Table of density and longitudinal speed of sound for crystals of space group R3m that contain phosphorus

Listed are 20 crystals of space group R3m that contain phosphorus with their density and longitudinal speed of sound, all calculated with PET-MAD-S 1.6 as implemented in UPET.

| crystal | density (g/cm³) | longitudinal speed of sound (km/s) |
|---|---|---|
| Al4AsP3 | 2.7 | 7.11 |
| AlB4As2P3 | 3.7 | 8.30 |
| Ga4SbAs2P | 5.1 | 4.74 |
| Ga5As4P | 5.1 | 4.90 |
| AlIn4Sb2P3 | 4.9 | 4.31 |
| TiWPC | 9.0 | 6.32 |
| MgSiAsP | 2.9 | 5.48 |
| ZnSiAsP | 4.1 | 5.52 |
| Al3In4P7 | 3.8 | 5.58 |
| AlIn4As4P | 5.1 | 4.38 |
| Al7As6P | 3.5 | 5.93 |
| Ga5SbAsP3 | 4.7 | 5.12 |
| Al5B2As5P2 | 3.6 | 6.53 |
| B4As2PN | 4.4 | 8.03 |
| In2SbP | 5.3 | 3.95 |
| Ga4InAsP4 | 4.5 | 5.33 |
| Al4SbAsP2 | 3.3 | 6.01 |
| GaIn6As5P2 | 5.3 | 4.25 |
| AlInB2P4 | 3.5 | 6.95 |
| GaIn3SbP3 | 5.0 | 4.52 |

TiWPC has the highest density in the table (9.0 g/cm³), and Al4AsP3 has the lowest density (2.7 g/cm³). A higher density generally goes with a lower longitudinal speed of sound across these crystals. Compare B4As2PN with MgSiAsP: the density is 4.4 g/cm³ against 2.9 g/cm³, while the longitudinal speed of sound is 8.03 km/s against 5.48 km/s, so the longitudinal speed of sound of B4As2PN is higher despite its higher density. For the 9 crystals that contain aluminium, the mean density comes to 3.8 g/cm³, while the other crystals give 5.0 g/cm³.

The calculations cover crystals that may never have been made. They do not show which of them can be prepared.